**Calculated minimum optical phonon frequency, formation energy and maximum zone-centre phonon frequency without LO shift for crystals of space group P4/mmm**

Let's look at 9 crystals of space group P4/mmm. We use GPAW 26.7.0 with LDA to calculate their minimum optical phonon frequency, formation energy and maximum zone-centre phonon frequency without LO shift, and the table sums them up.

\begin{tabular}{lrrr}
\hline
crystal & min. optical phonon at Γ (cm⁻¹) & formation energy (eV/atom) & max. phonon at Γ, no LO shift (cm⁻¹) \\
\hline
Al2CoRu & 185 & -0.635 & 395 \\
VGa & 182 & -0.219 & 294 \\
FePt & 169 & -0.150 & 241 \\
HfTaC2 & 165 & -0.872 & 658 \\
NbAlRu2 & 153 & -0.556 & 375 \\
Al2CuRu & 145 & -0.508 & 418 \\
NbAlRh2 & 135 & -0.788 & 343 \\
Ba2TaAlO6 & 107 & -3.346 & 719 \\
Ta3Nb & 103 & 0.000 & 197 \\
\hline
\end{tabular}

If we compare any two crystals, the one with the higher maximum zone-centre phonon frequency without LO shift most often has the lower formation energy. Al2CuRu breaks this: its maximum zone-centre phonon frequency without LO shift is 418 cm⁻¹ against 343 cm⁻¹ for NbAlRh2, so it has the higher maximum zone-centre phonon frequency without LO shift, yet its formation energy of -0.508 eV/atom is higher than the -0.788 eV/atom of NbAlRh2. The formation energy runs from -3.346 eV/atom for Ba2TaAlO6 up to 0.000 eV/atom for Ta3Nb.